For 17 crystals of space group Pm-3m that contain oxygen, the volume per atom and density were computed at the PET-OMAD-S level with UPET. The results are collected in the table. The column of mean atomic masses is taken from the formulas and does not stem from the calculations.

| crystal | volume per atom (Å³) | density (g/cm³) | mean atomic mass (u) |
|---|---|---|---|
| Mg3ZnO4 | 9.47 | 4.434 | 25.29 |
| Li8SO3 | 9.69 | 1.935 | 11.30 |
| CaZn3O4 | 10.69 | 5.829 | 37.53 |
| Zn3CdO4 | 10.69 | 7.232 | 46.57 |
| Li3ClO | 11.29 | 2.125 | 14.45 |
| TaO | 12.23 | 13.366 | 98.47 |
| ZnCd3O4 | 12.28 | 7.886 | 58.33 |
| NbO | 12.29 | 7.358 | 54.45 |
| MgCd3O4 | 12.31 | 7.175 | 53.19 |
| Ca3MgO4 | 12.67 | 3.418 | 26.07 |
| Sr3CdO4 | 15.83 | 5.760 | 54.91 |
| Sr3CaO4 | 16.07 | 4.741 | 45.87 |
| Sc3InO | 16.93 | 5.213 | 53.14 |
| Ba3CdO4 | 19.23 | 6.351 | 73.55 |
| Ca4S3O | 20.46 | 2.764 | 34.06 |
| Sr4SeO3 | 20.78 | 4.769 | 59.68 |
| K3IO | 29.13 | 2.966 | 52.04 |

Crystals with a higher mean atomic mass tend to have a higher density as well. An exception is formed by Sr4SeO3 and Zn3CdO4: the mean atomic mass of Sr4SeO3 (59.68 u) is higher than that of Zn3CdO4 (46.57 u), yet its density (4.769 g/cm³) is lower than that of Zn3CdO4 (7.232 g/cm³).

That Sr4SeO3 is less dense than Zn3CdO4 in spite of its heavier atoms is due to the space those atoms occupy. The volume per atom is 20.78 Å³, compared with 10.69 Å³ for Zn3CdO4, and since density is the mean atomic mass divided by the volume per atom, this is sufficient to make Sr4SeO3 the less dense crystal. Also inconsistent with the tendency are the values for Ba3CdO4 and NbO. The density of Ba3CdO4 is lower (6.351 g/cm³ against 7.358 g/cm³), even though Ba3CdO4 has the higher mean atomic mass (73.55 u against 54.45 u). Heavier atoms are found in Ba3CdO4 than in NbO, yet Ba3CdO4 has the lower density. The reason lies in the volume per atom, which is 19.23 Å³ for Ba3CdO4 and 12.29 Å³ for NbO. As density equals mean atomic mass over volume per atom, the larger volume of Ba3CdO4 decides the comparison. The density ranges from 1.935 g/cm³ for Li8SO3 to 13.366 g/cm³ for TaO.